Films that contain iron: net spin moment per atom, work function and density of states near the Fermi level

Calculations with LDA in SIESTA 5.4.2 give the net spin moment per atom, work function and density of states near the Fermi level of 10 films that contain iron, collected in the table below. The structures themselves come from an earlier relaxation with PBEsol.

```
crystal         crystal structure    film  net moment per atom (μB)  work function (eV)  DOS within 0.2 eV of the Fermi level (states/eV per atom)
FeB(001)                     Pnma   4.0 Å                     0.974               4.954                                                      0.469
Fe3Ni2Pt(100)                Cmmm   7.2 Å                     1.674               4.787                                                      1.055
Fe2MoB4(001)                 Immm  12.5 Å                     0.294               4.768                                                      0.579
Fe3Sn(110)                  Fm-3m   4.2 Å                     1.741               4.673                                                      0.927
FeNiB(110)                   Fmmm   7.1 Å                     0.686               4.609                                                      0.865
MnGaFeAs(001)                P2_1  14.0 Å                     0.906               4.592                                                      0.884
Fe3CoNiPd(010)               Amm2   7.3 Å                     1.813               4.582                                                      1.065
CrFeTe2(11-20)              P-3m1   6.0 Å                     1.232               4.441                                                      1.031
NbFe2(10-10)             P6_3/mmc   4.1 Å                     1.118               4.101                                                      1.524
KMnFeAs2(110)                Cmme   4.9 Å                     0.850               3.813                                                      0.774
```

By and large, the larger the net spin moment per atom, the higher the density of states near the Fermi level. Not every pair fits. With a net spin moment per atom of 0.974 μB, FeB(001) is ahead of FeNiB(110) at 0.686 μB, but its density of states near the Fermi level of 0.469 states/eV per atom is lower than the 0.865 states/eV per atom of FeNiB(110). On average, the net spin moment per atom comes to 0.651 μB for the 3 crystals that contain boron, and to 1.333 μB for the rest.